### Density and lattice parameter a of crystals of the CdI2 type

Below are 14 crystals of the CdI2 type. The density and lattice parameter a shown for them are PET-MAD-S 1.6 results from UPET 0.3.1.

| crystal | density (g/cm³) | a (Å) |
|---|---|---|
| CoSi2 | 5.4 | 2.767 |
| V2N | 6.2 | 2.816 |
| W2Mo | 16.2 | 4.473 |
| Ti2O | 5.1 | 2.949 |
| CaSi2 | 2.5 | 3.891 |
| Li2F | 1.6 | 2.850 |
| Cu2Rh | 10.3 | 2.609 |
| TiW2 | 14.4 | 4.461 |
| RhRu2 | 12.4 | 2.674 |
| PdTe2 | 7.9 | 4.085 |
| Ag2H | 9.6 | 2.983 |
| Na2F | 1.8 | 3.385 |
| In2F | 6.7 | 3.224 |
| Al2Cu | 4.6 | 2.809 |

Sorting by lattice parameter a does not sort the density. The two look unrelated in this set of crystals. In the table, W2Mo has the largest lattice parameter a. That value is 4.473 Å. At the other end sits Cu2Rh, with 2.609 Å.